## Minimum optical phonon frequency, static permittivity and refractive index of crystals of three elements from calculation

Using r2SCAN in the unnamed code, we calculated the minimum optical phonon frequency, static permittivity and refractive index of 9 crystals of three elements, which the table below summarizes.

| crystal | min. optical phonon at Γ (cm⁻¹) | static relative permittivity | long-wavelength refractive index |
|---|---|---|---|
| HfSiO4 (F-43m) | 44 | 4 | 1.5 |
| RbReO4 (I4_1/a) | 45 | 5 | 1.6 |
| Li2PbF6 (P321) | 46 | 8 | 1.5 |
| AlAgO2 (P6_3/mmc) | 48 | 10 | 2.3 |
| Zn3BeTe4 (P-43m) | 60 | 10 | 2.8 |
| Li2SnF6 (P321) | 64 | 7 | 1.5 |
| Ga2AsP (Cm) | 70 | 12 | 3.2 |
| Li2HfF6 (P-31m) | 157 | 9 | 1.5 |
| SiGeO4 (I4_1md) | 199 | 12 | 1.9 |

- Where the minimum optical phonon frequency is higher, the static permittivity is usually higher too.
- The trend does not hold for Li2SnF6 and AlAgO2. Although the minimum optical phonon frequency of Li2SnF6 is higher (64 cm⁻¹ compared with 48 cm⁻¹), its static permittivity is lower, at 7 against 10.
- The minimum optical phonon frequency spans from 44 cm⁻¹ for HfSiO4 to 199 cm⁻¹ for SiGeO4.